Manganese-doped crystals and their density of states near the Fermi level and substitution energy

The following table collects calculated values of the density of states near the Fermi level and substitution energy for 6 manganese-doped crystals. Each value was obtained with PBEsol, as implemented in CP2K.

```
crystal,crystal structure,defect,DOS within 0.4 eV of the Fermi level (states/eV per atom),substitution energy (eV)
OsB2,Pmmn,"Mn-doped, cell of 24 atoms",0.23,-0.82
ZrMo2,cubic Laves,"Mn-doped, cell of 24 atoms",0.65,0.13
Ti3Al8W,Amm2,"Mn-doped, cell of 36 atoms",0.52,1.24
Ge2Sn,P3m1,"Mn-doped, cell of 24 atoms",0.20,1.30
TiTa2C3,I4/mmm,"Mn-doped, cell of 30 atoms",0.33,3.09
ZrTa2C3,P-3m1,"Mn-doped, cell of 24 atoms",0.34,3.50
```

No clear trend connects the substitution energy with the density of states near the Fermi level here. The defect energies are for neutral defects. They refer to atoms exchanged with the pure elements.